## Mean nearest-neighbour distance and density of crystals that contain hafnium, calculated values

For 11 crystals that contain hafnium, the mean nearest-neighbour distance and density listed here were obtained from calculations with PBE, carried out in Quantum ESPRESSO 7.5.

```
crystal    structure  mean nearest-neighbour distance (Å)  density (g/cm³)
MgHf2O5         Cmcm                                2.031             7.05
HfSn3O8           P2                                2.060             7.39
HfTiC2          Cmmm                                2.185             8.55
HfCd2PbO6       I4/m                                2.143             8.59
HfTiPb2O6       Amm2                                2.043             8.73
ZrHfPb2O6       I4mm                                2.151             8.76
HfAlN           P31m                                2.124             9.00
ZrHf2N2          R3m                                2.280            11.12
Hf7Nb2         P-6m2                                2.916            12.33
HfC        rock salt                                2.326            12.57
HfPt            Cmcm                                2.748            16.36
```

As a rule, the mean nearest-neighbour distance and the density rise together in this table, although individual crystals may depart from this. An exception is found in HfTiC2 and HfAlN. The mean nearest-neighbour distance of HfTiC2 is larger (2.185 Å against 2.124 Å), but its density, at 8.55 g/cm³, is lower than that of HfAlN, at 9.00 g/cm³. Of the crystals in the table, Hf7Nb2 has the largest mean nearest-neighbour distance, at 2.916 Å, and MgHf2O5 the smallest, at 2.031 Å.

As a rule, PBE gives slightly larger volumes than are measured, and therefore slightly lower densities.